This table holds calculated values of the densities of states near the Fermi level for 8 crystals that contain lanthanum. The calculations were done in VASP 6.6.1 at the LAK level. Before these calculations, the structures were relaxed with a different method, PBEsol. The mean atomic mass is simply worked out from the formula, so it is not a result of the calculations.

```
crystal    structure  DOS within 0.2 eV of the Fermi level (states/eV per atom)  mean atomic mass (u)
LaHg2         P6/mmm                                                      0.673                180.03
La2Hg         I4/mmm                                                      1.191                159.47
La3YC          Pm-3m                                                      1.345                103.53
La3ScC         Pm-3m                                                      1.315                 94.74
LaRhGe3         I4mm                                                      0.300                 91.94
LaCu5         P6/mmm                                                      0.625                 76.11
LaMg2Ge2       P-3m1                                                      0.509                 66.56
LaTaGe2O6     P4/mmm                                                      0.254                 56.11
```

The density of states near the Fermi level ranges from 0.254 states/eV per atom for LaTaGe2O6 up to 1.345 states/eV per atom for La3YC. There is a general tendency for the density of states near the Fermi level to be higher in crystals whose mean atomic mass is higher. Not every pair follows this. Although LaHg2 has a higher mean atomic mass than La3YC (180.03 u against 103.53 u), its density of states near the Fermi level is lower (0.673 states/eV per atom against 1.345 states/eV per atom). The 3 crystals that contain germanium have a mean density of states near the Fermi level of 0.354 states/eV per atom, while the others have a mean of 1.030 states/eV per atom.